Mean nearest-neighbour distance, density and formation energy calculated for crystals of three elements

For each of 8 crystals of three elements, the following table gives the mean nearest-neighbour distance, density and formation energy as calculated with PBEsol in Quantum ESPRESSO.

| crystal | structure | mean nearest-neighbour distance (Å) | density (g/cm³) | formation energy (eV/atom) |
|---|---|---|---|---|
| Y5AlP6 | P-6m2 | 2.666 | 3.504 | -1.13 |
| ScIn3O6 | R-3 | 2.097 | 6.503 | -2.14 |
| Hf2N2O | I4/mmm | 2.021 | 7.731 | -2.33 |
| NiCuSn2 | P3m1 | 2.553 | 8.569 | -0.18 |
| TiC2O6 | C2 | 1.420 | 3.156 | -1.71 |
| Ta3NbRu4 | Pmmm | 2.697 | 13.910 | -0.27 |
| Zn5TeSe4 | I-4m2 | 2.463 | 5.475 | -0.60 |
| Li2MnF6 | P-31m | 1.861 | 3.461 | -2.67 |

In most cases, a larger mean nearest-neighbour distance goes together with a higher formation energy. This does not hold for Hf2N2O compared with TiC2O6. With a larger mean nearest-neighbour distance, 2.021 Å versus 1.420 Å, Hf2N2O nonetheless has a lower formation energy, -2.33 eV/atom versus -1.71 eV/atom. With 2.697 Å, Ta3NbRu4 shows the largest mean nearest-neighbour distance in the table, while the smallest mean nearest-neighbour distance, 1.420 Å, belongs to TiC2O6.